Calculations with LDA in SIESTA 5.4.2 provided the densities of states near the Fermi level of the 8 crystals that contain silicon collected in the following table. The calculations rest on crystal structures obtained beforehand by relaxation with r2SCAN+rVV10. The mean atomic mass requires no calculation of the crystal, since it is fixed by the chemical formula.

| crystal | structure | DOS within 0.2 eV of the Fermi level (states/eV per atom) | mean atomic mass (u) |
|---|---|---|---|
| TiSi2C3 | P3m1 | 0.386 | 23 |
| HfSi2C3 | P3m1 | 0.298 | 45 |
| HfSi3Ge2C2 | P3m1 | 0.293 | 54 |
| Si4GeC3 | R3m | 0.229 | 28 |
| Si4Ge2SnC3 | R3m | 0.186 | 41 |
| SiGeC | P-3m1 | 0.178 | 38 |
| Si4Ge2PbC3 | R3m | 0.159 | 50 |
| Si2GeC3 | P3m1 | 0.156 | 27 |

In the present set, the mean atomic mass offers no clear indication of the density of states near the Fermi level.